For 10 point defects in crystals that contain platinum, the table gives the gap between filled and empty levels, maximum shift of a host atom and outward shift of the neighbours. These are calculated values, obtained with PBEsol in VASP 6.6.1.

```
crystal     crystal structure                                                                 defect  gap between filled and empty levels (eV)  max. shift of a host atom (Å)  mean outward shift of neighbours (Å)
Ti2Pt2SiGe                R3m      Ti-on-Pt antisite (next to 1 Ge, 3 Si and 4 Ti), cell of 24 atoms                                     0.000                          0.029                                 0.008
PtS                  P4_2/mmc  Pt vacancy, +1.5% biaxial strain in the (001) plane, cell of 31 atoms                                     0.000                          0.134                                 0.013
Li2PtH4                I4/mmm                                            H vacancy, cell of 27 atoms                                     0.000                          0.172                                 0.009
Rb2PtI6                 Fm-3m                                            I vacancy, cell of 35 atoms                                     0.000                          0.193                                 0.051
Pt2SnSe3S3                  –                      Se vacancy (site 3 of 3), sheet, cell of 26 atoms                                     0.404                          0.199                                 0.051
PtTe2                    Pa-3                                           Te vacancy, cell of 23 atoms                                     0.000                          0.260                                 0.123
PtSn3SeS7                 R3m                              S vacancy (site 3 of 3), cell of 23 atoms                                     0.267                          0.516                                 0.063
PtS2                        –                                    Pt vacancy, sheet, cell of 35 atoms                                     0.587                          0.598                                −0.117
InAgPt3O8                 R3m                              O vacancy (site 4 of 4), cell of 25 atoms                                     0.431                          0.742                                −0.184
PdPtS4                      –                                    Pt vacancy, sheet, cell of 35 atoms                                     0.572                          1.137                                −0.370
```

The maximum shift of a host atom spans from 0.029 Å for the Ti-on-Pt antisite in Ti2Pt2SiGe to 1.137 Å for the Pt vacancy in PdPtS4. The maximum shift of a host atom and the gap between filled and empty levels tend to move in the same direction here, so crystals with a larger maximum shift of a host atom generally have a larger gap between filled and empty levels. One exception is the Te vacancy in PtTe2, with a maximum shift of a host atom of 0.260 Å and a gap between filled and empty levels of 0.000 eV, compared with the Se vacancy in Pt2SnSe3S3, with a maximum shift of a host atom of 0.199 Å and a gap between filled and empty levels of 0.404 eV. Its maximum shift of a host atom is larger, but its gap between filled and empty levels is smaller.